Computed defect formation energy and maximum shift of a host atom of lithium vacancies

What you see in the table are the defect formation energy and maximum shift of a host atom of 10 lithium vacancies, calculated with r2SCAN using GPAW 26.7.0.

| crystal | crystal structure | defect | defect formation energy (eV) | max. shift of a host atom (Å) |
|---|---|---|---|---|
| LiC6 | P6/mmm | Li vacancy, cell of 41 atoms | 0.17 | 0.028 |
| LiPd2Ge | Heusler | Li vacancy, cell of 31 atoms | 1.17 | 0.046 |
| LiBr | rock salt | Li vacancy, cell of 53 atoms | 0.84 | 0.072 |
| Li3In | I4/mmm | Li vacancy (site 2 of 2), cell of 31 atoms | 0.99 | 0.080 |
| Li3Pb | Fm-3m | Li vacancy (next to 8 Li), cell of 31 atoms | 0.57 | 0.135 |
| Li2S | antifluorite | Li vacancy, cell of 47 atoms | 1.39 | 0.170 |
| Li | bcc | Li vacancy, cell of 31 atoms | 0.49 | 0.188 |
| Li2GaRh | F-43m | Li vacancy (next to 4 Ga and 4 Li), cell of 31 atoms | 0.98 | 0.211 |
| LiC | Immm | Li vacancy, cell of 31 atoms | 4.54 | 0.227 |
| Li2Si | R-3m | Li vacancy (11-fold site), cell of 23 atoms | 0.82 | 0.339 |

If you scan the maximum shift of a host atom column, the top value belongs to the Li vacancy in Li2Si with 0.339 Å and the bottom value to the Li vacancy in LiC6 with 0.028 Å. Knowing the maximum shift of a host atom of a crystal here doesn't let you guess its defect formation energy. There is no clear pattern between them. Each defect is neutral, and its energy is given for atoms exchanged with the pure elements.